**Defect formation energy and density of states near the Fermi level of point defects in crystals that contain yttrium**

This entry covers 10 point defects in crystals that contain yttrium. Their defect formation energy and density of states near the Fermi level were calculated with PBEsol, using Quantum ESPRESSO.

| crystal | crystal structure | defect | defect formation energy (eV) | DOS within 0.4 eV of the Fermi level (states/eV per atom) |
|---|---|---|---|---|
| YSb | rock salt | Sb vacancy, cell of 31 atoms | 0.71 | 0.3 |
| Y3Si2F | P-4m2 | F vacancy, cell of 23 atoms | 4.74 | 0.7 |
| YTaBe2Si2 | P-3m1 | Ta vacancy, cell of 23 atoms | 2.99 | 0.3 |
| YSc2N3 | P-3m1 | H interstitial, cell of 37 atoms | 0.40 | 0.1 |
| YSi2 | P6/mmm | Y vacancy, cell of 23 atoms | 3.52 | 0.5 |
| YIr2Si2 | P4/nmm | Y-on-Ir antisite (5-fold site), cell of 30 atoms | 3.49 | 0.4 |
| YScFe4 | F-43m | Sc vacancy, cell of 23 atoms | 2.83 | 1.0 |
| YPbPS | P4/mmm | S-on-P antisite, cell of 32 atoms | -1.09 | 0.1 |
| LaYCu2Sb4 | P4mm | B interstitial, cell of 33 atoms | 2.46 | 0.3 |
| LiYCu4 | F-43m | Y vacancy, cell of 23 atoms | 2.83 | 0.5 |

- Where the density of states near the Fermi level is higher, the defect formation energy is mostly higher too.
- The Sc vacancy in YScFe4 has a higher density of states near the Fermi level than the Y vacancy in YSi2, at 1.0 states/eV per atom against 0.5 states/eV per atom. Yet its defect formation energy is lower, at 2.83 eV against 3.52 eV.
- The defect formation energy is highest for the F vacancy in Y3Si2F, with 4.74 eV. It is lowest for the S-on-P antisite in YPbPS, with -1.09 eV.

The defects are neutral. Their energies are for atoms exchanged with the pure elements.